**Table: maximum shift of a host atom and defect formation energy for copper vacancies in crystals that contain platinum**

Below are 7 copper vacancies in crystals that contain platinum with their maximum shift of a host atom and defect formation energy, each calculated in SevenNet 0.13.0 using SevenNet-0.

| crystal | crystal structure | defect | max. shift of a host atom (Å) | defect formation energy (eV) |
|---|---|---|---|---|
| Cu3Pt | Cu3Au type | Cu vacancy, cell of 31 atoms | 0.020 | 1.0 |
| CuPt3 | Cu3Au type | Cu vacancy, cell of 31 atoms | 0.033 | 0.9 |
| CuPt | R-3m | Cu vacancy, cell of 31 atoms | 0.050 | 1.1 |
| Al6CuPt | P4/mmm | Cu vacancy, cell of 31 atoms | 0.088 | 0.4 |
| Al3CuPt | P-3m1 | Cu vacancy, cell of 29 atoms | 0.092 | 0.6 |
| Al4CuPt | I422 | Cu vacancy, cell of 23 atoms | 0.127 | 0.5 |
| CuPtSn2 | P-6m2 | Cu vacancy, cell of 31 atoms | 0.145 | 0.4 |

Sorting by maximum shift of a host atom roughly reverses the order by defect formation energy: the larger the maximum shift of a host atom, the lower the defect formation energy, on the whole. Not every pair follows the rule. The maximum shift of a host atom of the Cu vacancy in Al4CuPt is larger than that of the Cu vacancy in Al6CuPt, 0.127 Å against 0.088 Å, yet its defect formation energy, 0.5 eV, is higher than that of the Cu vacancy in Al6CuPt, 0.4 eV. The maximum shift of a host atom ranges from 0.020 Å for the Cu vacancy in Cu3Pt to 0.145 Å for the Cu vacancy in CuPtSn2. The energies describe neutral defects, with atoms exchanged against the pure elements.